Crystals that contain tantalum: densities of states near the Fermi level

The following table holds calculated values. It gives the densities of states near the Fermi level for 9 crystals that contain tantalum. The calculations used rev-vdW-DF2 in VASP. All structures had already been relaxed with r2SCAN. This is a different method from the one used for the values. The mean atomic mass is fixed by the composition. It was not calculated.

```
crystal   structure  mean atomic mass (u)  DOS within 0.2 eV of the Fermi level (states/eV per atom)
HfTa2C3       P-3m1                  96.1                                                       0.27
Ta3Ge         Pm-3n                 153.9                                                       1.10
TiTa2C3       P-3m1                  74.3                                                       0.31
Ta2W3          Fmmm                 182.7                                                       0.56
TaMo           Cmmm                 138.4                                                       0.73
Ti2Ta3C5       C2/m                  69.9                                                       0.31
Ta3Nb2C5       C2/m                  78.9                                                       0.35
ZrTa2C3       P-3m1                  81.5                                                       0.29
Ta3W2C5        C2/m                  97.1                                                       0.36
```

The density of states near the Fermi level ranges from 0.27 states/eV per atom for HfTa2C3 to 1.10 states/eV per atom for Ta3Ge. Where the density of states near the Fermi level is higher, the mean atomic mass is usually higher too. TiTa2C3 and HfTa2C3 form an exception. TiTa2C3 has the higher density of states near the Fermi level of the two, with 0.31 states/eV per atom against 0.27 states/eV per atom. Its mean atomic mass, however, is lower, with 74.3 u against 96.1 u. Take TiTa2C3 0.31 states/eV per atom, ZrTa2C3 0.29 states/eV per atom, HfTa2C3 0.27 states/eV per atom. These crystals differ in one element only, which moves down its group. The density of states near the Fermi level falls every time. The mean density of states near the Fermi level is 0.32 states/eV per atom for the 6 crystals that contain carbon. It is 0.80 states/eV per atom for all other crystals.